Table of volume per atom and density for crystals of space group Pm

UPET 0.3.1 was used with PET-MAD-S 1.6+D3(BJ) to calculate the volume per atom and density of 18 crystals of space group Pm. The table gives the results. Mean atomic mass depends only on the formula. It is not a result of the calculations.

```
crystal,mean atomic mass (u),volume per atom (Å³),density (g/cm³)
ScAl3N4,22.7,11.23,3.36
YAl3N4,28.2,12.05,3.89
ScGa2InN4,44.4,12.94,5.70
Mg4TeSeS2,46.0,25.61,2.98
Y3Sc2InN6,46.3,13.11,5.86
TaNbO5,50.6,13.73,6.11
Al4SbAs2P,51.3,23.45,3.63
Zn8SeS7,51.7,19.68,4.36
Zn3HgS4,65.6,20.74,5.25
Al5GaSb3As3,66.2,25.64,4.29
Sb8Te3Se2S7,87.0,27.66,5.22
Cd4Se3S,89.8,27.45,5.43
Sb4Te2SeS3,91.7,27.89,5.46
Sb4SeS3I4,97.5,30.49,5.31
SnPb3O4,100.5,18.89,8.84
Bi4Sb4Te5Se6S,123.3,30.13,6.80
Bi2SbAsTe5Se,133.2,31.82,6.95
Bi3SbTe5Se,146.6,33.39,7.29
```

The volume per atom ranges from 11.23 Å³ for ScAl3N4 to 33.39 Å³ for Bi3SbTe5Se. Crystals with a higher mean atomic mass mostly have a larger volume per atom as well. Check SnPb3O4 and Al5GaSb3As3 for yourself. SnPb3O4 has the higher mean atomic mass (100.5 u, against 66.2 u for Al5GaSb3As3), yet its volume per atom (18.89 Å³) is smaller than that of Al5GaSb3As3 (25.64 Å³). Averaged over the 4 crystals that contain nitrogen, the volume per atom is 12.33 Å³. Averaged over the others, it is 25.47 Å³.

Calculations of this kind do not show whether all these crystals can be made. Some exist only on paper.